## Films with (010) faces: surface energy and work function

The table covers 9 films with (010) faces. Each row gives the surface energy and work function as calculated with PBE in SIESTA 5.4.2.

| crystal | crystal structure | film | surface energy (J/m²) | work function (eV) |
|---|---|---|---|---|
| PdTeSe(010) | P2_1/c | 6.4 Å | 0.326 | 4.889 |
| InS(010) | Pnnm | 5.3 Å | 0.636 | 4.647 |
| PtGe2(010) | Pnnm | 15.7 Å | 1.107 | 4.425 |
| CrAs(010) | Pnma | 5.4 Å | 1.361 | 4.416 |
| NiSi(010) | Pnma | 5.1 Å | 1.946 | 4.444 |
| CoNiSiGe(010) | Pmn2_1 | 5.3 Å | 2.022 | 4.535 |
| WMoSi4(010) | Pmmn | 3.9 Å | 2.459 | 4.439 |
| NiPtRu2(010) | C2/m | 4.0 Å | 2.656 | 4.394 |
| TiRe(010) | Cmmm | 9.1 Å | 2.699 | 4.375 |

TiRe(010) sits at the low end with a work function of 4.375 eV, and PdTeSe(010) at the high end with 4.889 eV. There is a tendency for the surface energy to be lower where the work function is larger. CoNiSiGe(010) has a larger work function than PtGe2(010) (4.535 eV vs. 4.425 eV), yet the surface energy of CoNiSiGe(010) is higher: 2.022 J/m² vs. 1.107 J/m². The same happens with WMoSi4(010) and CrAs(010). Although WMoSi4(010) has the larger work function, 4.439 eV against 4.416 eV, its surface energy of 2.459 J/m² is higher than that of CrAs(010), which is 1.361 J/m². PtGe2(010) and WMoSi4(010) have nearly the same work function (4.425 eV and 4.439 eV), but clearly different surface energies: 1.107 J/m² and 2.459 J/m².